Calculated maximum shift of a host atom and defect formation energy of aluminium vacancies

This table summarizes maximum shift of a host atom and defect formation energy of 10 aluminium vacancies, as computed at the MACE-MPA-0 level with MACE.

```
crystal       crystal structure                                                defect  max. shift of a host atom (Å)  defect formation energy (eV)
La3AlO                    Pm-3m                          Al vacancy, cell of 39 atoms                          0.066                         2.241
LuAlO3                       Cm            Al vacancy (4-fold site), cell of 29 atoms                          0.258                        11.610
Al                          fcc                          Al vacancy, cell of 35 atoms                          0.044                         0.677
AlIr                  CsCl type                          Al vacancy, cell of 63 atoms                          0.075                         2.422
AlGaPN                     P3m1            Al vacancy (next to 3 N), cell of 35 atoms                          0.787                         3.727
Al4BiAs3                   P3m1            Al vacancy (site 3 of 4), cell of 31 atoms                          2.215                         1.483
Al2Ga3SbAs4                 R3m           Al vacancy (next to 4 As), cell of 29 atoms                          0.223                         3.197
Al6GaBP8                  P-42m            Al vacancy (site 2 of 3), cell of 31 atoms                          0.175                         3.298
ThAl8Fe4                 I4/mmm           Al vacancy (10-fold site), cell of 25 atoms                          0.111                         2.123
Al2In3Sb2As3                R3m  Al vacancy (next to 3 As and 1 Sb), cell of 29 atoms                          0.379                         2.020
```

We find the smallest maximum shift of a host atom for the Al vacancy in Al, 0.044 Å, and the largest for the Al vacancy in Al4BiAs3, 2.215 Å. Across these crystals, defect formation energy does not follow maximum shift of a host atom in any evident way.